**Calculated values of formation energy, volume per atom and density for crystals of two elements**

The table below lists the formation energy, volume per atom and density of 15 crystals of two elements, which I calculated with PET-MAD-S 1.6 in UPET 0.3.1. Unlike the other columns, the mean atomic mass was not calculated but obtained from the formula.

\begin{tabular}{lrrrr}
\hline
crystal & formation energy (eV/atom) & volume per atom (Å³) & mean atomic mass (u) & density (g/cm³) \\
\hline
LuS (NiAs type) & -2.0131 & 19.892 & 103.52 & 8.6 \\
RhSi (P2\_1/c) & -0.8229 & 13.247 & 65.50 & 8.2 \\
Ti4C3 (R-3m) & -0.6817 & 12.692 & 32.50 & 4.3 \\
LiBi (P4/mmm) & -0.4127 & 23.818 & 107.96 & 7.5 \\
La3In (Fm-3m) & -0.2792 & 31.847 & 132.89 & 6.9 \\
Al3Cu2 (P-3m1) & -0.1912 & 14.591 & 41.61 & 4.7 \\
Mg2Sb3 (P-3m1) & -0.1653 & 28.146 & 82.78 & 4.9 \\
OsTe2 (Pa-3) & -0.1352 & 22.418 & 148.48 & 11.0 \\
InP (rock salt) & -0.1002 & 20.703 & 72.90 & 5.8 \\
SiGe (C2/c) & -0.0012 & 21.395 & 50.36 & 3.9 \\
Zn2Al3 (Immm) & 0.0377 & 15.556 & 42.34 & 4.5 \\
RuMo (WC type) & 0.0791 & 14.613 & 98.51 & 11.2 \\
Ag2Pb (antifluorite) & 0.3251 & 24.923 & 140.98 & 9.4 \\
SiC3 (P3m1) & 0.4001 & 7.994 & 16.03 & 3.3 \\
Si5Pb3 (C222) & 0.4186 & 22.139 & 95.25 & 7.1 \\
\hline
\end{tabular}

There is a general tendency for the mean atomic mass to be higher when the density is higher. This does not hold for RhSi and La3In. Although the density of RhSi is higher (8.2 g/cm³ compared with 6.9 g/cm³), its mean atomic mass of 65.50 u is lower than the 132.89 u of La3In. Even with heavier atoms, La3In is less dense than RhSi. The reason is the volume per atom, which is 31.847 Å³ for La3In and 13.247 Å³ for RhSi. I also find the tendency broken for Al3Cu2 and SiGe. Here Al3Cu2 has a density of 4.7 g/cm³ and SiGe one of 3.9 g/cm³, so the density of Al3Cu2 is higher, but the mean atomic mass of Al3Cu2 is lower, at 41.61 u against 50.36 u. Density is the mean atomic mass divided by the volume per atom. The volume per atom is 21.395 Å³ for SiGe and 14.591 Å³ for Al3Cu2, so SiGe ends up less dense even though its atoms are heavier. RuMo has the highest density in the table, at 11.2 g/cm³, while the lowest density, 3.3 g/cm³, belongs to SiC3.